# Films that contain tin: band gap and ionisation energy

Below are the band gap and ionisation energy of 12 films that contain tin. Each value was computed with PBE in GPAW 26.7.0. Structural relaxation preceded the calculations and was done with PBEsol.

| crystal | crystal structure | film | band gap (eV) | ionisation energy (eV) |
|---|---|---|---|---|
| Mg2SnO4(010) | Pbam | 4.9 Å | 2.85 | 6.27 |
| SnO2(001) | rutile | 8.0 Å | 0.62 | 6.43 |
| BaSnS2(010) | P2_1/c | 12.0 Å | 1.77 | 3.71 |
| SnSe(110) | rock salt | 4.2 Å | 1.17 | 4.76 |
| GeSnSeS(110) | Pmc2_1 | 11.7 Å | 0.84 | 4.75 |
| Cd2SnO4(010) | Pbam | 9.9 Å | 0.68 | 5.90 |
| Zn5Cd3Sn2O10(11-20) | – | 8 Å, Sn at the surface | 1.39 | 5.36 |
| SnPbSeS(11-20) | R3m | 8.4 Å | 0.93 | 4.45 |
| MgSnO3(11-20) | R-3 | 7.9 Å | 1.32 | 6.80 |
| SiGe2Sn(11-20) | R3m | 8.2 Å, H-capped | 1.06 | 4.53 |
| Si4Ge3SnC2(010) | Cm | 3.6 Å | 0.86 | 4.75 |
| MgCdSnO4(010) | – | 10 Å, Mg at the surface | 1.37 | 6.66 |

In this set of crystals, band gap and ionisation energy appear to be unrelated.